# Computed values of mean nearest-neighbour distance, density and density of states near the Fermi level in crystals of space group Cmm2

Quantum ESPRESSO was used with PBEsol to calculate mean nearest-neighbour distance, density and density of states near the Fermi level. The calculations cover 9 crystals of space group Cmm2. The table below gives the results. The column for mean atomic mass does not come from the calculations. It is derived from the formula of each crystal.

| crystal | mean nearest-neighbour distance (Å) | density (g/cm³) | mean atomic mass (u) | DOS within 0.2 eV of the Fermi level (states/eV per atom) |
|---|---|---|---|---|
| AlGa3As2N2 | 2.1002 | 5.303 | 51.75 | 0.1 |
| Mn3Fe5 | 2.3913 | 8.565 | 55.50 | 1.2 |
| Si5Sn2Pb | 2.4808 | 4.786 | 73.13 | 0.1 |
| AlW | 2.6668 | 11.411 | 105.41 | 0.5 |
| TaNbMo2 | 2.6989 | 11.850 | 116.44 | 0.7 |
| TaW2Mo | 2.7150 | 16.755 | 161.15 | 0.4 |
| NbW2Mo | 2.7170 | 14.445 | 139.13 | 0.4 |
| TaW | 2.7374 | 18.321 | 182.39 | 0.7 |
| NbW | 2.7444 | 13.984 | 138.37 | 0.6 |

The mean nearest-neighbour distance is largest for NbW (2.7444 Å) and smallest for AlGa3As2N2 (2.1002 Å). As a rule, the mean atomic mass is higher in crystals whose mean nearest-neighbour distance is larger. NbW and TaW2Mo are an example of an exception. Although the mean nearest-neighbour distance of NbW is larger, at 2.7444 Å against 2.7150 Å, its mean atomic mass is lower, at 138.37 u against 161.15 u.